**Table of density, lattice parameter a and formation energy: crystals of space group P3m1 that contain oxygen**

The table below lists the density, lattice parameter a and formation energy of 10 crystals of space group P3m1 that contain oxygen, as calculated with r2SCAN+D3(BJ)-ATM in the unnamed code. The mean atomic mass is not a result of the calculations. It follows directly from the chemical formula.

| crystal | density (g/cm³) | mean atomic mass (u) | a (Å) | formation energy (eV/atom) |
|---|---|---|---|---|
| InAgTeO | 6.8 | 91.57 | 3.725 | -0.46 |
| InCuO2 | 6.4 | 52.59 | 3.447 | -1.00 |
| LaAgTeO | 6.3 | 97.59 | 4.262 | -1.65 |
| YAgTeO | 6.2 | 85.09 | 4.065 | -1.51 |
| Zn3CdO4 | 6.1 | 46.57 | 3.290 | -1.49 |
| LaAgSeO | 6.1 | 85.44 | 4.212 | -1.83 |
| GaCuO2 | 5.8 | 41.32 | 3.162 | -1.17 |
| LaAgSO | 5.6 | 73.71 | 4.174 | -1.95 |
| MgZn2O3 | 4.8 | 33.84 | 3.217 | -2.05 |
| AlCuO2 | 4.7 | 30.63 | 3.024 | -1.81 |

Of all the crystals listed, LaAgTeO has the largest lattice parameter a (4.262 Å) and AlCuO2 the smallest (3.024 Å). Crystals with a larger lattice parameter a mostly have a higher mean atomic mass as well. An exception is LaAgSO: its lattice parameter a is larger than that of InAgTeO (4.174 Å against 3.725 Å), yet its mean atomic mass is lower (73.71 u against 91.57 u). Along AlCuO2 3.024 Å, GaCuO2 3.162 Å, InCuO2 3.447 Å, where one element moves down its group while the rest stay the same, the lattice parameter a increases step by step. If we separate the 5 crystals that contain silver from the rest, we find a mean lattice parameter a of 4.088 Å for them and of 3.228 Å for the others.